## Crystals of two elements: elastic constant C11 and elastic constant C12

Here we compare elastic constant C11 and elastic constant C12 for 18 crystals of two elements. The values come from calculations with SevenNet-l3i5+D3(BJ), run in SevenNet 0.13.0.

\begin{tabular}{lrr}
\hline
crystal & C11 (GPa) & C12 (GPa) \\
\hline
ZrS2 (CdI2 type) & 124.04 & 32.47 \\
ZnS (wurtzite) & 115.47 & 60.95 \\
WS2 (R3m) & 206.04 & 92.21 \\
Mg3Sb2 (P-3m1) & 65.47 & 43.82 \\
BAs (zinc blende) & 190.10 & 100.20 \\
HfO2 (P4\_2/nmc) & 365.61 & 229.74 \\
Sb2S3 (R-3m) & 89.73 & 39.76 \\
CdSe (wurtzite) & 65.20 & 44.13 \\
Sn3N4 (P6\_3/m) & 145.80 & 94.61 \\
SnSe2 (CdI2 type) & 81.51 & 32.58 \\
CdS (wurtzite) & 75.39 & 52.38 \\
Si3N4 (Fd-3m) & 582.35 & 258.39 \\
HgI (I4/mmm) & 16.46 & 18.63 \\
AlAs (zinc blende) & 97.98 & 60.72 \\
GaAs (wurtzite) & 101.52 & 47.94 \\
Sb2Te3 (R-3m) & 64.66 & 25.57 \\
HgBr (I4/mmm) & 20.44 & 15.51 \\
P2O3 (Fd-3m) & 11.12 & 5.75 \\
\hline
\end{tabular}

Of all the crystals here, Si3N4 has the highest elastic constant C11. Its value is 582.35 GPa. The lowest elastic constant C11 is that of P2O3, 11.12 GPa. Look at elastic constant C12 and elastic constant C11 side by side. A higher elastic constant C12 usually comes with a higher elastic constant C11. CdS goes against this. Its elastic constant C12 is higher than that of ZrS2, 52.38 GPa against 32.47 GPa. Yet its elastic constant C11 is lower: 75.39 GPa against 124.04 GPa. Look also at CdSe and SnSe2. With 44.13 GPa, CdSe has the higher elastic constant C12 of the two, while SnSe2 has 32.58 GPa. In elastic constant C11, though, CdSe comes out lower, with 65.20 GPa against 81.51 GPa for SnSe2.